Record of maximum atomic spin moments for crystals that contain manganese

For 9 crystals that contain manganese, the maximum atomic spin moments were calculated with r2SCAN using VASP. The results are tabulated below. The crystal structures had been relaxed with PBE+U before these calculations. The mean atomic mass in the table was not calculated in these runs. It follows from the formula.

| crystal | structure | mean atomic mass (u) | max. spin moment of an atom (μB) |
|---|---|---|---|
| Sr2MnPt2O7 | P-42_1m | 61.0 | 3.7 |
| MnAg2GeO4 | Pc | 50.9 | 4.5 |
| Sr2LaMn3O7 | Pmmm | 45.5 | 4.1 |
| Sr2Mn3CuO6 | Fmmm | 41.6 | 3.2 |
| LaMnF6 | P4_2/mcm | 38.5 | 3.8 |
| SrMnAs2O7 | P-1 | 36.8 | 4.6 |
| V2Mn4O13 | Fmmm | 27.9 | 2.9 |
| ScMnBO4 | Pmc2_1 | 25.0 | 4.5 |
| Li4MnRuO6 | C2 | 23.3 | 3.5 |

In this table, knowing the mean atomic mass of a crystal said little about its maximum atomic spin moment. Of the crystals in the table, SrMnAs2O7 had the largest maximum atomic spin moment (4.6 μB) and V2Mn4O13 the smallest maximum atomic spin moment (2.9 μB).